# Minimum direct gap, formation energy, density and effective electron mass of crystals of space group I4/mmm

The table lists the minimum direct gap, formation energy, density and effective electron mass of 20 crystals of space group I4/mmm, calculated with r2SCAN in the unnamed plane-wave code.

| crystal | minimum direct gap (eV) | formation energy (eV/atom) | density (g/cm³) | electron mass (mₑ) |
|---|---|---|---|---|
| Na5BrCl4 | 5.556 | -2.0500 | 2.436 | 0.39 |
| Rb3Na2Br5 | 4.555 | -1.9425 | 3.210 | 0.39 |
| Na2La2Si3O10 | 4.333 | -2.9515 | 5.162 | 1.24 |
| K2La2Si3O10 | 4.128 | -2.9284 | 5.084 | 0.47 |
| CaO2 | 3.699 | -2.0814 | 3.327 | 1.31 |
| Li2Ta2PbO7 | 3.351 | -2.6512 | 8.093 | 0.48 |
| Ba3Lu2O6 | 2.884 | -3.2773 | 7.202 | 1.13 |
| Na2La2Ti3O10 | 2.719 | -3.2957 | 4.936 | 0.64 |
| Cd3Br4F2 | 2.553 | -1.4519 | 4.258 | 0.29 |
| Zr2Pb3O7 | 2.469 | -2.3752 | 8.369 | 0.43 |
| BaSrCa2Ti4O12 | 2.295 | -3.4045 | 4.810 | 0.61 |
| YAl2GaN4 | 2.292 | -0.9487 | 5.279 | 0.23 |
| Ti2Pb3O7 | 2.192 | -2.2679 | 8.628 | 0.72 |
| K2Na2I2O | 1.997 | -1.4905 | 3.026 | 0.34 |
| In2Pb3O6 | 1.627 | -1.2820 | 8.923 | 0.49 |
| Sc3Ga2N5 | 0.843 | -1.3160 | 5.342 | 0.30 |
| YSc2AlN4 | 0.763 | -1.7608 | 4.681 | 0.30 |
| Sc3Al2N5 | 0.710 | -1.7389 | 4.174 | 0.26 |
| In2Sn3O6 | 0.405 | -1.1108 | 6.608 | 0.36 |
| Mg8SiGe2Sn | 0.356 | -0.2802 | 2.995 | 0.19 |

Where the effective electron mass is larger, the formation energy is mostly lower. Compare CaO2 with BaSrCa2Ti4O12: effective electron mass 1.31 mₑ against 0.61 mₑ, formation energy -2.0814 eV/atom against -3.4045 eV/atom. The effective electron mass of CaO2 is larger, yet its formation energy is higher.

For the 12 crystals that contain oxygen, the mean effective electron mass is 0.68 mₑ, against 0.29 mₑ for the others. Of all entries, CaO2 has the largest effective electron mass, at 1.31 mₑ, and Mg8SiGe2Sn the smallest, at 0.19 mₑ.